Table of calculated density of states near the Fermi level, mean nearest-neighbour distance and Fermi velocity for elemental crystals

The table below lists the density of states near the Fermi level, mean nearest-neighbour distance and Fermi velocity of 11 elemental crystals, calculated at the PBEsol level with VASP 6.6.1.

| crystal | DOS within 0.2 eV of the Fermi level (states/eV per atom) | mean nearest-neighbour distance (Å) | mean Fermi velocity (×10⁵ m/s) |
|---|---|---|---|
| Li (fcc) | 0.497 | 3.048 | 7.92 |
| Mn (fcc) | 1.444 | 2.446 | 4.12 |
| Te (Cmmm) | 0.552 | 3.138 | 16.02 |
| Sb (fcc) | 0.690 | 3.333 | 14.07 |
| Ag (I4/mmm) | 0.270 | 2.803 | 14.06 |
| Nb (Fddd) | 1.113 | 2.724 | 5.50 |
| Ru (R-3m) | 0.852 | 2.616 | 5.48 |
| Y (R-3m) | 1.521 | 3.488 | 2.73 |
| Ga (Cmcm) | 0.351 | 2.686 | 13.04 |
| Sn (P6/mmm) | 0.490 | 3.034 | 14.21 |
| Li (R-3m) | 0.496 | 3.037 | 7.68 |

Of all entries, Y shows the highest density of states near the Fermi level, 1.521 states/eV per atom, and Ag the lowest, 0.270 states/eV per atom. The density of states near the Fermi level tends to decrease as the Fermi velocity increases, so that crystals whose Fermi velocity is higher mostly show a lower density of states near the Fermi level.

Not all pairs follow the trend. For Te, the Fermi velocity is higher than for Ga (16.02 ×10⁵ m/s against 13.04 ×10⁵ m/s), while the density of states near the Fermi level of Te (0.552 states/eV per atom) is higher than that of Ga (0.351 states/eV per atom). Another case of this kind is Sb, whose Fermi velocity of 14.07 ×10⁵ m/s exceeds the 7.68 ×10⁵ m/s of Li (R-3m), yet whose density of states near the Fermi level of 0.690 states/eV per atom is higher than the corresponding 0.496 states/eV per atom.